# Aluminium vacancies: outward shift of the neighbours, maximum shift of a host atom and defect formation energy

This entry records outward shift of the neighbours, maximum shift of a host atom and defect formation energy for 13 aluminium vacancies. None of the values are measured: each comes from a PET-OMat-S calculation in UPET.

| crystal | crystal structure | defect | mean outward shift of neighbours (Å) | max. shift of a host atom (Å) | defect formation energy (eV) |
|---|---|---|---|---|---|
| Al2Se3 | Cc | Al vacancy (site 2 of 2), cell of 29 atoms | -0.26 | 1.25 | 1.611 |
| Al3InC3 | P-6m2 | Al vacancy (4-fold site), cell of 27 atoms | 0.86 | 1.14 | 2.462 |
| AlCoAg | I4mm | Al vacancy, cell of 26 atoms | -0.36 | 0.38 | 2.189 |
| Al2GaInN4 | I-4 | Al vacancy (site 1 of 2), cell of 31 atoms | 0.27 | 0.27 | 9.075 |
| AlFe | CsCl type | Al vacancy, cell of 31 atoms | -0.25 | 0.25 | 1.626 |
| Al3GaO6 | R3 | Al vacancy (site 2 of 3), cell of 39 atoms | 0.16 | 0.18 | 11.665 |
| Al3Ni2 | P-3m1 | Al vacancy (11-fold site), cell of 29 atoms | -0.04 | 0.16 | 1.849 |
| AlN | P6_3/mmc | Al vacancy, cell of 47 atoms | 0.09 | 0.14 | 8.230 |
| Al7Cu | Cmmm | Al vacancy (next to 11 Al and 1 Cu), cell of 31 atoms | -0.06 | 0.11 | 0.424 |
| AlP | wurtzite | Al vacancy, cell of 35 atoms | -0.02 | 0.08 | 5.247 |
| AlMo3 | Pm-3n | Al vacancy, cell of 31 atoms | -0.04 | 0.04 | 3.583 |
| AlCu3 | P4/mmm | Al vacancy, cell of 31 atoms | -0.03 | 0.04 | 1.688 |
| ThAl3 | P6_3/mmc | Al vacancy, cell of 23 atoms | -0.01 | 0.03 | 0.902 |

No obvious pattern links the defect formation energy of these crystals to their maximum shift of a host atom. The largest maximum shift of a host atom in the table belongs to the Al vacancy in Al2Se3 (1.25 Å), and the smallest to the Al vacancy in ThAl3 (0.03 Å). Defect formation energy hardly separates the Al vacancy in Al2Se3 from the Al vacancy in AlFe (1.611 eV and 1.626 eV), whereas maximum shift of a host atom does so clearly (1.25 Å and 0.25 Å). Neutral defects throughout. The energies assume atoms are exchanged with the pure elements.